# Calculated minimum direct gap and minimum optical phonon frequency of crystals that contain zinc

For 12 crystals that contain zinc we calculated the minimum direct gap and minimum optical phonon frequency with PW91 in SIESTA. The values are set out in the following table. Mean atomic mass is included for reference. It is set by the formula and is not a calculated quantity.

```
crystal    structure  minimum direct gap (eV)  min. optical phonon at Γ (cm⁻¹)  mean atomic mass (u)
LiZnAlF6        P312                     5.97                            138.7                  23.7
Mg2ZnCdO4       P4mm                     1.95                             89.0                  36.3
Mg2ZnCdO4     P4/mmm                     2.02                            108.3                  36.3
MgZnIn4O8      F-43m                     1.41                             79.6                  48.4
ZnS         wurtzite                     2.34                             84.3                  48.7
LaZnPO        P4/nmm                     0.70                             62.7                  62.8
ZnCdSeS         P3m1                     1.18                             51.5                  72.2
Zn2TeS         P-4m2                     1.09                             64.5                  72.6
ZnHgS2          P3m1                     0.66                             35.1                  82.5
ZnCdSe2          R3m                     0.70                             33.3                  83.9
Zn2TeSe         P3m1                     0.68                             43.0                  84.3
ZnTe        wurtzite                     1.37                             44.8                  96.5
```

LiZnAlF6 shows the highest minimum optical phonon frequency in the table, at 138.7 cm⁻¹, whilst ZnCdSe2 shows the lowest, at 33.3 cm⁻¹. Broadly, mean atomic mass and minimum optical phonon frequency move in opposite directions: where the mean atomic mass is higher, the minimum optical phonon frequency is usually lower. Compare ZnTe with ZnHgS2: mean atomic mass 96.5 u against 82.5 u, minimum optical phonon frequency 44.8 cm⁻¹ against 35.1 cm⁻¹. Here the higher mean atomic mass comes with a higher minimum optical phonon frequency, contrary to the tendency. For the 3 entries that contain selenium, the mean minimum optical phonon frequency is 42.6 cm⁻¹. The remaining entries have a mean of 78.6 cm⁻¹.